Calculations with r2SCAN in VASP give the volume per atom, density of states near the Fermi level and density of the 10 crystals of space group Cmmm shown in the table. The mean atomic mass is not a calculated result but follows from the chemical formula.

\begin{tabular}{lrrrr}
\hline
crystal & volume per atom (Å³) & mean atomic mass (u) & DOS within 0.2 eV of the Fermi level (states/eV per atom) & density (g/cm³) \\
\hline
TiTaAl6 & 15.632 & 48.84 & 0.27 & 5.19 \\
GeSnSe4 & 25.786 & 84.54 & 0.28 & 5.44 \\
RbNb2O5 & 12.756 & 43.91 & 0.21 & 5.72 \\
ZnCd3Te4 & 27.634 & 114.13 & 0.21 & 6.86 \\
ZrRu3N4 & 10.287 & 56.31 & 0.87 & 9.09 \\
Al4CuAgPt2 & 14.454 & 83.69 & 0.24 & 9.61 \\
Al4CoNiPt2 & 12.938 & 76.96 & 0.43 & 9.88 \\
TaNb & 18.076 & 136.93 & 1.34 & 12.58 \\
TaW5 & 16.255 & 183.36 & 0.37 & 18.73 \\
ReW & 15.247 & 185.03 & 0.75 & 20.15 \\
\hline
\end{tabular}

Crystals with a higher density generally have a higher mean atomic mass. The tendency does not hold for ZrRu3N4 and GeSnSe4: the density of ZrRu3N4 is higher (9.09 g/cm³ against 5.44 g/cm³), while its mean atomic mass is lower (56.31 u against 84.54 u). Although the atoms of GeSnSe4 are heavier than those of ZrRu3N4, each occupies 25.786 Å³ against 10.287 Å³, which makes GeSnSe4 the less dense crystal. ReW has the highest density in the table, at 20.15 g/cm³, and TiTaAl6 the lowest, at 5.19 g/cm³.